Here we compare 9 films that contain aluminium by their minimum direct gap, ionisation energy and electron affinity. The values are not measured but calculated, with WC in SIESTA. The calculations use structures that had previously been relaxed with PBE.

```
crystal,crystal structure,film,minimum direct gap (eV),ionisation energy (eV),electron affinity (eV)
LaAlO3(100),I4/mcm,10.8 Å,3.684,6.1,2.4
ZnAlInO4(11-20),R3m,8.2 Å,1.677,6.0,4.4
AlInCdO4(11-20),R3m,8.4 Å,1.102,5.8,4.8
AlGa2N3(11-20),P3m1,6.4 Å,1.904,5.7,3.9
AlP(110),zinc blende,9.7 Å,1.222,5.5,4.6
Al2In3As2P3(11-20),R3m,4.1 Å,2.032,5.4,3.5
GaAlP2(11-20),R3m,9.7 Å,1.425,5.4,4.4
GaAlAs2(11-20),R3m,10.2 Å,1.067,5.1,4.3
AlInCu2O4(010),C2/m,6.2 Å,0.478,4.9,4.5
```

On the whole, the electron affinity is smaller where the minimum direct gap is larger, though the tendency is not without exceptions. An exception is AlInCdO4(11-20): its minimum direct gap is larger than that of AlInCu2O4(010) (1.102 eV against 0.478 eV), yet its electron affinity is larger (4.8 eV against 4.5 eV). AlP(110) and GaAlAs2(11-20) also run against the tendency. Although the minimum direct gap of AlP(110) is larger (1.222 eV, compared with 1.067 eV for GaAlAs2(11-20)), its electron affinity is larger, at 4.6 eV as opposed to 4.3 eV. Looking down the column for minimum direct gap, we find the largest value for LaAlO3(100) (3.684 eV) and the smallest for AlInCu2O4(010) (0.478 eV).